For 9 crystals of space group R3m that contain antimony, the table gives the Fermi velocity and density as calculated with PBEsol in Quantum ESPRESSO 7.5.

| crystal | mean Fermi velocity (×10⁵ m/s) | density (g/cm³) |
|---|---|---|
| MgSnSb2 | 3.646 | 4.70 |
| MgGeSb2 | 3.856 | 4.48 |
| HgGeSb2 | 4.969 | 6.77 |
| Ga2SbN | 5.978 | 6.21 |
| MnAlSbS | 1.800 | 3.96 |
| AgSbTeSe | 5.885 | 7.30 |
| AuSbTeSe | 9.267 | 8.97 |
| MgSiSb2 | 3.669 | 4.05 |
| GaSbP2 | 4.780 | 4.18 |

The density is highest for AuSbTeSe and lowest for MnAlSbS: 8.97 g/cm³ against 3.96 g/cm³. On the whole, the crystals with the higher density also have the higher Fermi velocity. MgSnSb2 and GaSbP2 break the tendency. The density is higher for MgSnSb2 (4.70 g/cm³, against 4.18 g/cm³), while the Fermi velocity is lower for MgSnSb2 (3.646 ×10⁵ m/s, against 4.780 ×10⁵ m/s). On average, the density is 4.41 g/cm³ for the 3 crystals that contain magnesium and 6.23 g/cm³ for the others. Each step down the group raises the density: MgSiSb2 4.05 g/cm³, MgGeSb2 4.48 g/cm³, MgSnSb2 4.70 g/cm³.